Calculated change in volume per atom and gap between filled and empty levels for point defects in crystals that contain oxygen

Listed here are 8 point defects in crystals that contain oxygen together with their change in volume per atom and gap between filled and empty levels, each obtained from a PBEsol calculation in VASP.

| crystal | crystal structure | defect | change in volume (%) | gap between filled and empty levels (eV) |
|---|---|---|---|---|
| Al2SiO5 | P-1 | Zn-doped, cell of 32 atoms | 1.86 | 0.00 |
| Li2TaSbO6 | R3 | Hf-doped, cell of 40 atoms | 1.13 | 0.00 |
| MgTiAl2O6 | P-3m1 | Li-doped, cell of 40 atoms | 0.18 | 0.00 |
| Mg3ZnO4 | Cm | 16.7% Al, −1.5% biaxial strain in the (11-20) plane | -0.17 | 0.00 |
| Mg2Zn3O5 | Imm2 | Ni-doped, cell of 30 atoms | -0.30 | 0.06 |
| Ta2NbSbO10 | Cm | 5% N | -0.32 | 0.62 |
| ZrO2 | P4_2/nmc | Ti-doped, cell of 24 atoms | -1.68 | 3.49 |
| HfO2 | P4_2/nmc | 12.5% Si, +3% biaxial strain in the (001) plane | -3.16 | 3.77 |

Separating out the 3 crystals that contain magnesium gives a mean gap between filled and empty levels of 0.02 eV for that group and 1.58 eV for the remainder. On the whole, the gap between filled and empty levels runs against the change in volume per atom. Where the change in volume per atom is larger, the gap between filled and empty levels is usually smaller.